All values below come from EAM calculations in LAMMPS and give the elastic constant C33 and Young's modulus of 14 crystals of two elements.

| crystal | C33 (GPa) | Young's modulus (GPa) |
|---|---|---|
| Al3Cu (P-3m1) | 97.26 | 78 |
| Ni2Au (I4/mmm) | 155.10 | 86 |
| CoPt (NiAs type) | 333.87 | 181 |
| TaW7 (P-4m2) | 510.35 | 323 |
| FeCu3 (P4/mmm) | 149.04 | 111 |
| Co3Pt2 (P-3m1) | 322.53 | 171 |
| Co11Pd3 (P3m1) | 290.50 | 155 |
| Fe2Pd3 (R-3m) | 254.46 | 141 |
| Ta5Mo3 (R32) | 286.27 | 218 |
| Ni5Au3 (I4/mmm) | 152.04 | 103 |
| NiPd (NiAs type) | 206.19 | 118 |
| Al5Cu (R-3c) | 123.66 | 87 |
| CoCu7 (P-6m2) | 260.20 | 131 |
| CoCu3 (P6_3/mmc) | 254.94 | 141 |

Crystals with a higher elastic constant C33 tend to have a higher Young's modulus as well. Exceptions exist, among them Ni2Au and FeCu3. The elastic constant C33 of Ni2Au is higher (155.10 GPa versus 149.04 GPa), while its Young's modulus is lower (86 GPa versus 111 GPa).

Compare also Co3Pt2 with Ta5Mo3: the higher elastic constant C33 belongs to Co3Pt2 at 322.53 GPa, against 286.27 GPa for Ta5Mo3, yet Co3Pt2 has the lower Young's modulus, 171 GPa against 218 GPa. The highest elastic constant C33 belongs to TaW7 (510.35 GPa), the lowest to Al3Cu (97.26 GPa). Of the crystals listed, 5 contain copper. Their mean elastic constant C33 is 177.02 GPa, that of the others 279.03 GPa.